We calculated lattice parameter a and minimum direct gap for 9 crystals of space group I-4m2 with PBE+D3, using SIESTA 5.4.2. The table gives the results. The mean atomic mass column follows directly from each formula and was not calculated.

| crystal | mean atomic mass (u) | a (Å) | minimum direct gap (eV) |
|---|---|---|---|
| AlGa4SbAs4 | 73 | 4.13 | 0.29 |
| Al2BAsP2 | 34 | 3.67 | 0.84 |
| AlIn2N3 | 50 | 3.40 | 0.54 |
| Mg2CdHg2S5 | 72 | 4.15 | 1.12 |
| Cd7Se2S5 | 79 | 4.22 | 1.02 |
| Ga3SbP2 | 65 | 4.06 | 0.46 |
| Zn7Se2S5 | 55 | 3.90 | 1.92 |
| Al2GaAsP2 | 43 | 3.94 | 1.72 |
| Al2InAsP2 | 51 | 4.04 | 1.80 |

The minimum direct gap is largest for Zn7Se2S5, at 1.92 eV, and smallest for AlGa4SbAs4, at 0.29 eV. Across these crystals, the minimum direct gap gives no clear indication of the mean atomic mass.